# A computational survey of maximum shift of a host atom and outward shift of the neighbours in point defects in crystals that contain oxygen

We report the maximum shift of a host atom and outward shift of the neighbours of 13 point defects in crystals that contain oxygen. All values were obtained from PBEsol calculations performed with Quantum ESPRESSO 7.5.

```
crystal	crystal structure	defect	max. shift of a host atom (Å)	mean outward shift of neighbours (Å)
SiO2	C222_1	Si vacancy, cell of 35 atoms	0.979	-0.236
AlGaIn2O6	P-6m2	Ga-on-In antisite, cell of 30 atoms	0.129	-0.127
Ta3NbO10	P1	O vacancy (site 1 of 10), cell of 27 atoms	0.200	-0.110
BeO	wurtzite	O vacancy, cell of 35 atoms	0.050	-0.046
TiIrO4	Cmmm	Ti-on-Ir antisite, cell of 24 atoms	0.055	-0.014
TiO2	Pnma	O vacancy (3-fold site), cell of 23 atoms	0.317	0.004
Y2Mn2O7	Fd-3m	O vacancy (next to 4 Y), cell of 43 atoms	0.083	0.015
MgMn4O8	R-3m	Mg-on-Mn antisite (site 2 of 2), cell of 26 atoms	0.069	0.060
LaYAl2O6	R32	La vacancy, cell of 39 atoms	0.097	0.075
IrO2	P4_2/mnm	Ir vacancy, cell of 23 atoms	0.134	0.097
Ba2ZrTiO6	Fm-3m	Zr vacancy, cell of 39 atoms	0.135	0.110
NaTlO2	R-3m	Na-on-Tl antisite, cell of 28 atoms	0.131	0.122
Bi2SeO2	I4/mmm	Bi vacancy, cell of 24 atoms	0.147	0.145
```

Among the crystals considered, the Bi vacancy in Bi2SeO2 has the largest outward shift of the neighbours (0.145 Å), while the Si vacancy in SiO2 has the smallest (-0.236 Å). For the crystals listed, the outward shift of the neighbours shows no evident dependence on the maximum shift of a host atom. The Ga-on-In antisite in AlGaIn2O6 and the Na-on-Tl antisite in NaTlO2 are almost identical in maximum shift of a host atom, with 0.129 Å and 0.131 Å, but differ markedly in outward shift of the neighbours: -0.127 Å against 0.122 Å.